Calculated volume per atom and net spin moment per atom of crystals of space group C2/m

This entry collects volume per atom and net spin moment per atom for 14 crystals of space group C2/m. The values come from PBE+U calculations carried out in VASP 6.6.1. Mean atomic masses are taken from the chemical formula rather than from the calculations. It should be borne in mind that such calculations do not establish whether all of these crystals can be made. Some are only on paper.

```
crystal       mean atomic mass (u)  volume per atom (Å³)  net moment per atom (μB)
Li7Mn2Co3O12                 21.97                  8.35                      0.25
Li4Mn2Cu2O7                  25.11                  9.47                      0.50
Li2Ti7Cr2O19                 25.23                 11.75                      0.00
K2Ti7V2O19                   27.30                 12.32                      0.07
LiV3Mn2O8                    28.40                 11.29                      1.00
Ga2Fe2SiO8                   31.32                 11.16                      0.00
Rb2MgFe3F12                  32.82                 16.11                      0.22
V2NiAg2F14                   33.80                 13.55                      0.21
V7TlO12                      37.65                 10.99                      0.60
NaCoAgO2                     44.36                 14.16                      0.00
La2Mn2SnO9                   46.46                 13.23                      0.43
KCrW2O8                      48.90                 17.95                      0.25
GdCu10P4                     61.11                 13.96                      0.48
Gd2Ni5Si4                    65.48                 15.13                      1.33
```

The largest volume per atom here belongs to KCrW2O8 (17.95 Å³), and the smallest to Li7Mn2Co3O12 (8.35 Å³). Where the mean atomic mass is higher, the volume per atom is usually larger too, although the relation is not strict.

V7TlO12 and K2Ti7V2O19 run against this trend. The mean atomic mass of V7TlO12 is higher (37.65 u versus 27.30 u), while its volume per atom is smaller (10.99 Å³ versus 12.32 Å³). Splitting the table, the 4 crystals that contain lithium give a mean volume per atom of 10.21 Å³, while the others give 13.86 Å³.